Below are band gap and electron affinity for 10 films that contain boron. Every value comes from LDA calculations done in SIESTA 5.4.2. No relaxation was part of these runs. The structures had already been relaxed with PBEsol.

| crystal | crystal structure | film | band gap (eV) | electron affinity (eV) |
|---|---|---|---|---|
| InBAs2(11-20) | R3m | 7.6 Å | 0.5 | 4.5 |
| NaBH4(001) | P4_2/nmc | 8.7 Å | 6.0 | 0.9 |
| InB2P3(100) | Imm2 | 6.8 Å | 0.7 | 4.7 |
| AlBAsN(11-20) | R3m | 8.1 Å | 0.6 | 4.4 |
| InBSbN(11-20) | R3m | 3.6 Å | 1.3 | 3.6 |
| GaBP2(11-20) | P3m1 | 3.5 Å | 1.2 | 4.5 |
| AlB3N4(11-20) | P3m1 | 6.7 Å | 2.3 | 3.4 |
| B2SbAs(11-20) | R3m | 3.5 Å | 1.1 | 4.2 |
| AlBPN(010) | Cm | 6.1 Å | 1.2 | 3.9 |
| AlBN2(010) | Cm | 6.8 Å | 1.9 | 2.9 |

At the top of the range sits InB2P3(100), with an electron affinity of 4.7 eV. NaBH4(001) is at the bottom with 0.9 eV. Set side by side, band gap and electron affinity mostly run against each other, a larger band gap going with a smaller electron affinity. Compared with InBAs2(11-20), InB2P3(100) has a larger band gap, 0.7 eV against 0.5 eV, and nevertheless a larger electron affinity, 4.7 eV against 4.5 eV.